Calculated data: ionisation energy and minimum direct gap of 7 films that contain silicon. Method: optB88-vdW. Program: CP2K 2026.2. Before these calculations, all structures had been relaxed with PBEsol.

| crystal | crystal structure | film | ionisation energy (eV) | minimum direct gap (eV) |
|---|---|---|---|---|
| Al2Si2O7(001) | C2/c | 4.4 Å | 6.53 | 3.84 |
| SiGe2Sn(11-20) | R3m | 4.1 Å, H-capped | 4.86 | 2.12 |
| TiPdSi2(010) | Pmc2_1 | 4.8 Å | 4.81 | 0.23 |
| Si2Ge(100) | C2/m | 11.7 Å, H-capped | 4.83 | 1.12 |
| Si3N4(0001) | P6_3/m | 7.3 Å | 6.03 | 1.89 |
| SiGe(0001) | P6_3/mmc | 19.3 Å, H-capped | 4.74 | 0.87 |
| Si2GeC(010) | Cm | 3.4 Å | 4.89 | 0.99 |

For minimum direct gap, the top value is 3.84 eV, for Al2Si2O7(001). The bottom value is 0.23 eV, for TiPdSi2(010). Minimum direct gap and ionisation energy tend to rise together. Where the minimum direct gap is larger, the ionisation energy is mostly higher. SiGe2Sn(11-20) goes against this: its minimum direct gap is larger than that of Si3N4(0001) (2.12 eV against 1.89 eV), yet its ionisation energy is lower (4.86 eV against 6.03 eV).